We calculated the band gaps of 8 crystals of two elements with LDA+U in Elk. The table reports the results. The crystal structures had been relaxed beforehand with a different method, r2SCAN. The mean atomic mass in the table comes from the chemical formula, not from the calculations.

```
crystal            mean atomic mass (u)  band gap (eV)
HgS (zinc blende)                   116           0.00
CdS (zinc blende)                    72           0.82
ZnTe (P6_3mc)                        96           1.25
ZnS (zinc blende)                    49           2.26
ZnS (P6_3mc)                         49           2.30
MgS (zinc blende)                    28           3.18
ZnF2 (fluorite)                      34           3.62
ZnF2 (rutile)                        34           4.16
```

At 4.16 eV, the band gap of ZnF2 (rutile) is the largest in the table. At the other end stands HgS, with 0.00 eV. On the whole, the crystals with the higher mean atomic mass are those with the smaller band gap. The tendency does not hold for ZnF2 (rutile) and MgS. Although the mean atomic mass is higher for ZnF2 (rutile), at 34 u compared with 28 u, its band gap of 4.16 eV is larger than the 3.18 eV of MgS. The series ZnS (zinc blende) 2.26 eV, CdS 0.82 eV, HgS 0.00 eV replaces one element by its heavier homologues. Each replacement lowers the band gap. The 5 crystals that contain zinc have a mean band gap of 2.72 eV. The others average 1.33 eV.